Calculated density of states near the Fermi level and work function of films that contain platinum

For 9 films that contain platinum, the density of states near the Fermi level and work function were computed with HSE06 in the unnamed code, and the results appear in the table. All crystal structures had been relaxed beforehand using r2SCAN.

\begin{tabular}{lrrrr}
\hline
crystal & crystal structure & film & DOS within 0.2 eV of the Fermi level (states/eV per atom) & work function (eV) \\
\hline
PtSi(110) & Pnma & 6.1 Å & 0.30 & 5.0 \\
Al6NiCuPt2(11-20) & P3m1 & 6.2 Å & 0.34 & 4.7 \\
BaPtSi3(100) & I4mm & 4.4 Å & 0.40 & 3.4 \\
PtAs(10-10) & NiAs type & 13.4 Å & 0.40 & 4.9 \\
ThPt2B2C(100) & I4/mmm & 7.6 Å & 0.50 & 4.5 \\
Pt4B(0001) & R-3m & 21.0 Å & 0.51 & 5.6 \\
Pt3O4(111) & Pm-3n & 8.1 Å & 0.55 & 5.9 \\
Pt3Rh(111) & Cu3Au type & 6.7 Å & 1.29 & 5.8 \\
Pd2Pt7(0001) & P-31m & 20.3 Å & 1.31 & 5.9 \\
\hline
\end{tabular}

No crystal in the table exceeded the density of states near the Fermi level of Pd2Pt7(0001), which came to 1.31 states/eV per atom, and none fell below the 0.30 states/eV per atom of PtSi(110). Crystals with a larger work function mostly had a higher density of states near the Fermi level as well. Not every pair followed this tendency. PtSi(110) had the larger work function (5.0 eV against 4.5 eV for ThPt2B2C(100)), yet its density of states near the Fermi level was lower: 0.30 states/eV per atom against 0.50 states/eV per atom.